The table contains 10 crystals of two elements together with their Fermi velocity and formation energy, which were calculated with r2SCAN in the unnamed code.

\begin{tabular}{lrr}
\hline
crystal & mean Fermi velocity (×10⁵ m/s) & formation energy (eV/atom) \\
\hline
IrRu2 (Immm) & 6.06 & 0.01 \\
Nb3Ru (Fm-3m) & 5.35 & -0.24 \\
RhIr (R-3m) & 6.31 & -0.02 \\
InS (wurtzite) & 4.07 & -0.41 \\
NiCu3 (P4/mmm) & 5.44 & 0.03 \\
GaAs (rock salt) & 9.38 & -0.04 \\
Ir2Sb (antifluorite) & 10.40 & 0.11 \\
NiSi (CsCl type) & 7.14 & -0.24 \\
In3Sn (Cm) & 9.26 & 0.03 \\
TiAl (C2/m) & 3.44 & -0.39 \\
\hline
\end{tabular}

- I found that a higher Fermi velocity usually went together with a higher formation energy.
- The trend was broken by GaAs and NiCu3: although the Fermi velocity of GaAs (9.38 ×10⁵ m/s) was higher than that of NiCu3 (5.44 ×10⁵ m/s), its formation energy (-0.04 eV/atom) was lower than that of NiCu3 (0.03 eV/atom).
- The Fermi velocity ranged from 3.44 ×10⁵ m/s for TiAl to 10.40 ×10⁵ m/s for Ir2Sb.